This table holds the densities of states near the Fermi level that I calculated for 7 crystals that contain tin. The calculations were done with PBEsol in FLEUR. Before these calculations, I had relaxed the crystal structures with r2SCAN. The mean atomic mass is not a result of the calculations. It follows directly from the formula.

| crystal | structure | mean atomic mass (u) | DOS within 0.2 eV of the Fermi level (states/eV per atom) |
|---|---|---|---|
| Ge5Sn | I-4m2 | 80 | 0.048 |
| Mg2Sn | antifluorite | 56 | 0.081 |
| CuAg2Sn | Pmm2 | 99 | 0.269 |
| SnBiO4 | I-4m2 | 65 | 0.281 |
| CuAu3Sn4 | C2/m | 141 | 0.337 |
| In3Cu2Sn | Amm2 | 98 | 0.377 |
| Au5Sn | F-43m | 184 | 0.574 |

As a rule, the density of states near the Fermi level is higher where the mean atomic mass is higher, though not in every case. Ge5Sn and Mg2Sn are an exception. Ge5Sn has the higher mean atomic mass (80 u against 56 u). Yet its density of states near the Fermi level is lower, at 0.048 states/eV per atom against 0.081 states/eV per atom.